The table below lists the density of states near the Fermi level, formation energy and mean nearest-neighbour distance of 15 crystals that contain palladium, calculated with WC in SIESTA.

| crystal | structure | DOS within 0.2 eV of the Fermi level (states/eV per atom) | formation energy (eV/atom) | mean nearest-neighbour distance (Å) |
|---|---|---|---|---|
| PdRh3 | Cu3Au type | 1.881 | 0.0995 | 2.699 |
| PdPt3 | Cu3Au type | 1.797 | -0.0244 | 2.765 |
| MnFeCo3Pd3 | R-3m | 0.944 | 0.0497 | 2.614 |
| CoPd5Ge3 | Amm2 | 0.495 | -0.4412 | 2.451 |
| Ag2AuPd3 | Amm2 | 0.491 | -0.0375 | 2.790 |
| PdGe2 | I4/mcm | 0.406 | -0.2109 | 2.631 |
| AuPdSnSb | P3m1 | 0.403 | -0.2590 | 2.767 |
| AuPdSiSb | P3m1 | 0.399 | -0.0893 | 2.625 |
| ZrHfPd2Si4 | Pm | 0.368 | -0.5578 | 2.511 |
| PdSi2 | I4/mcm | 0.365 | -0.1793 | 2.459 |
| AlCuAgPd | F-43m | 0.320 | -0.3322 | 2.642 |
| LiPd | R-3m | 0.319 | -0.4142 | 2.614 |
| Pd2Pt2Si3Ge | Pm | 0.278 | -0.5728 | 2.445 |
| LiIn2Pd | Heusler | 0.273 | -0.4663 | 2.844 |
| LiGa2Pd | Heusler | 0.251 | -0.5317 | 2.651 |

The highest density of states near the Fermi level in the set belongs to PdRh3 (1.881 states/eV per atom), and the lowest belongs to LiGa2Pd (0.251 states/eV per atom). Crystals with a higher density of states near the Fermi level tend to have a higher formation energy as well, though the trend is not strict. Compare CoPd5Ge3 with PdSi2. The former has the higher density of states near the Fermi level, 0.495 states/eV per atom against 0.365 states/eV per atom, but its formation energy is lower, -0.4412 eV/atom against -0.1793 eV/atom.